Crystals that contain niobium compared by mean nearest-neighbour distances

The following values of the mean nearest-neighbour distances refer to 13 crystals that contain niobium and were obtained from MACE-MPA-0+D3(BJ) calculations performed with MACE 0.3.16. The mean atomic mass is included for reference. It is derived from the composition, not calculated.

```
crystal                    mean nearest-neighbour distance (Å)  mean atomic mass (u)
Ta3NbO10 (Pm)                                            1.909                 56.84
NaLiTaNbO6 (R3)                                          1.976                 39.98
LiNb2AgO6 (R3)                                           1.976                 39.66
Li2TaNbO6 (C2/c)                                         1.997                 38.37
Na2TaNbO6 (R-3)                                          2.070                 41.58
Nb2PbBi2O9 (I4/mmm)                                      2.127                 68.21
LiNbO3 (cubic perovskite)                                2.153                 29.57
Ba3SrTaNbO9 (P3m1)                                       2.187                 61.16
Ba3SrNb2O9 (P-3m1)                                       2.192                 55.29
TaNbV2Se10 (Cm)                                          2.332                 83.25
NbReWS6 (Cm)                                             2.411                 72.81
NaLiNb2Se6 (R3)                                          2.514                 68.96
KNbSe3 (R3m)                                             2.668                 73.78
```

Taken as a whole, the data suggest that a larger mean nearest-neighbour distance is usually accompanied by a higher mean atomic mass. One departure from this pattern concerns LiNbO3 and Ta3NbO10. The mean nearest-neighbour distance of LiNbO3 is larger (2.153 Å against 1.909 Å), while its mean atomic mass is lower (29.57 u against 56.84 u). Ba3SrNb2O9 is a further exception when compared with Nb2PbBi2O9. Its mean nearest-neighbour distance is larger (2.192 Å, compared with 2.127 Å for Nb2PbBi2O9), whereas its mean atomic mass is lower (55.29 u, compared with 68.21 u).